# A table of Young's modulus and lattice parameter a for crystals of space group F-43m that contain nitrogen

This table collects calculated Young's modulus and lattice parameter a for 6 crystals of space group F-43m that contain nitrogen, obtained with PET-OMat-S in UPET.

| crystal | Young's modulus (GPa) | a (Å) |
|---|---|---|
| Zr5SnN8 | 212 | 9.168 |
| Hf5SnN8 | 224 | 9.078 |
| Zr5SiN8 | 244 | 8.965 |
| Hf5SiN8 | 240 | 8.880 |
| Al6GaBN8 | 322 | 8.675 |
| SiGe5N8 | 409 | 8.220 |

Zr5SnN8 has the largest lattice parameter a in the table, 9.168 Å, and SiGe5N8 has the smallest, 8.220 Å. The Young's modulus and the lattice parameter a tend to move in opposite directions: a higher Young's modulus usually goes with a smaller lattice parameter a. An exception is Zr5SiN8, whose Young's modulus of 244 GPa is higher than that of Hf5SiN8 (240 GPa), while its lattice parameter a, 8.965 Å, is larger than that of Hf5SiN8, 8.880 Å.